# Worked example: mean nearest-neighbour distance and band gap for crystals of space group R3m

The mean nearest-neighbour distance and band gap of 15 crystals of space group R3m are given below. These values come from calculations with vdW-DF-cx in VASP 6.6.1. Note on the mass column: it comes from the formula alone, not from the calculations.

<table>
<tr><th>crystal</th><th>mean nearest-neighbour distance (Å)</th><th>mean atomic mass (u)</th><th>band gap (eV)</th></tr>
<tr><td>NbO2</td><td>2.09</td><td>41.6</td><td>0.00</td></tr>
<tr><td>AlBAs2</td><td>2.19</td><td>46.9</td><td>0.45</td></tr>
<tr><td>Zn5TeS4</td><td>2.35</td><td>58.3</td><td>0.15</td></tr>
<tr><td>CdS</td><td>2.53</td><td>72.2</td><td>1.06</td></tr>
<tr><td>Zn2TeS</td><td>2.41</td><td>72.6</td><td>0.27</td></tr>
<tr><td>Cd5TeS4</td><td>2.56</td><td>81.8</td><td>0.00</td></tr>
<tr><td>WS2</td><td>2.41</td><td>82.7</td><td>0.99</td></tr>
<tr><td>NbSe2</td><td>2.60</td><td>83.6</td><td>0.00</td></tr>
<tr><td>MoTeS</td><td>2.52</td><td>85.2</td><td>0.43</td></tr>
<tr><td>GeSb2Se4</td><td>2.78</td><td>90.3</td><td>0.20</td></tr>
<tr><td>InSbSe3</td><td>2.77</td><td>94.7</td><td>0.35</td></tr>
<tr><td>NbTe2</td><td>2.80</td><td>116.0</td><td>0.00</td></tr>
<tr><td>GeSb2Te4</td><td>2.98</td><td>118.1</td><td>0.19</td></tr>
<tr><td>CdTe</td><td>2.82</td><td>120.0</td><td>0.64</td></tr>
<tr><td>Hf2InC</td><td>2.47</td><td>121.0</td><td>0.00</td></tr>
</table>

There is a general trend between the mean nearest-neighbour distance and the mean atomic mass. It is not strict, but a larger mean nearest-neighbour distance mostly means a higher mean atomic mass. GeSb2Se4 and Hf2InC run against this tendency. Although GeSb2Se4 has the larger mean nearest-neighbour distance (2.78 Å, compared with 2.47 Å for Hf2InC), its mean atomic mass of 90.3 u is lower than the 121.0 u of Hf2InC.

Likewise, CdS does not follow the tendency when set beside WS2. Its mean nearest-neighbour distance of 2.53 Å is larger than the 2.41 Å of WS2. Its mean atomic mass of 72.2 u is nevertheless lower than the 82.7 u of WS2. For GeSb2Te4 the mean nearest-neighbour distance is 2.98 Å, the largest value in the table. For NbO2 it is 2.09 Å, the smallest value.